The table lists the outward shift of the neighbours, gap between filled and empty levels, maximum shift of a host atom and defect formation energy of 8 point defects in crystals that contain tellurium, calculated with rev-vdW-DF2 in VASP 6.6.1.

| crystal | crystal structure | defect | mean outward shift of neighbours (Å) | gap between filled and empty levels (eV) | max. shift of a host atom (Å) | defect formation energy (eV) |
|---|---|---|---|---|---|---|
| GeBi2Te2Se2 | R3m | Te-on-Se antisite (6-fold site), cell of 28 atoms | 0.09 | 0.385 | 0.17 | 0.5 |
| WMoTe4 | P-6m2 | Mo-on-W antisite, −1.5% biaxial strain in the (0001) plane, cell of 24 atoms | 0.00 | 0.710 | 0.01 | -0.6 |
| Mo4Te7Se | Pm | Te vacancy (site 7 of 7), cell of 23 atoms | -0.08 | 0.030 | 0.09 | 2.9 |
| GeBi2Sb2Te7 | P3m1 | Sb-on-Bi antisite (site 2 of 2), cell of 36 atoms | -0.05 | 0.229 | 0.07 | 0.2 |
| Mo4Te2SeS5 | P3m1 | Mo-on-Te antisite (site 1 of 2), cell of 36 atoms | -0.16 | 0.000 | 0.36 | 3.0 |
| WMoTe2S2 | P-6m2 | S-on-Te antisite, cell of 24 atoms | -0.05 | 0.000 | 0.05 | -1.5 |
| WMoTeSe3 | P3m1 | W-on-Te antisite, cell of 24 atoms | -0.19 | 0.000 | 0.21 | 4.5 |
| WMo3Te3Se5 | P3m1 | Se vacancy (site 2 of 5), cell of 35 atoms | -0.14 | 0.323 | 0.16 | 3.2 |

A larger gap between filled and empty levels generally went together with a larger outward shift of the neighbours. The Se vacancy in WMo3Te3Se5 and the S-on-Te antisite in WMoTe2S2 did not follow this tendency. The Se vacancy in WMo3Te3Se5 had the larger gap between filled and empty levels of the two (0.323 eV against 0.000 eV), but its outward shift of the neighbours of -0.14 Å was smaller than the -0.05 Å of the S-on-Te antisite in WMoTe2S2.